**Calculated Drude plasma energy, product of resistivity and mean free path and density of crystals that contain ruthenium**

For 7 crystals that contain ruthenium, the table shows the Drude plasma energy, product of resistivity and mean free path and density. These were obtained from PBEsol calculations in VASP. The mean atomic mass follows directly from the formula. No calculation is needed for it.

| crystal | structure | Drude plasma energy (eV) | resistivity × mean free path (×10⁻¹⁶ Ω m²) | density (g/cm³) | mean atomic mass (u) |
|---|---|---|---|---|---|
| Al3CoNiRu | P4mm | 4.1 | 15.461 | 6.840 | 49.94 |
| Ti2Ru3Mo | P4/mmm | 4.9 | 10.162 | 9.647 | 82.48 |
| Nb2Ru | I4/mmm | 5.8 | 8.067 | 9.835 | 95.63 |
| CoNiRu | I4mm | 6.1 | 5.211 | 10.657 | 72.90 |
| CoRu2 | P-3m1 | 6.7 | 5.727 | 11.602 | 87.02 |
| CoIrRu2 | P-6m2 | 6.8 | 5.606 | 14.641 | 113.32 |
| PtRu | C2/m | 6.3 | 5.280 | 17.342 | 148.07 |

Most crystals with a higher Drude plasma energy also have a higher density. The rule is not strict. Compare CoRu2 with PtRu. The Drude plasma energy is higher for CoRu2 (6.7 eV) than for PtRu (6.3 eV). Still, the density of CoRu2 is lower, at 11.602 g/cm³ against 17.342 g/cm³.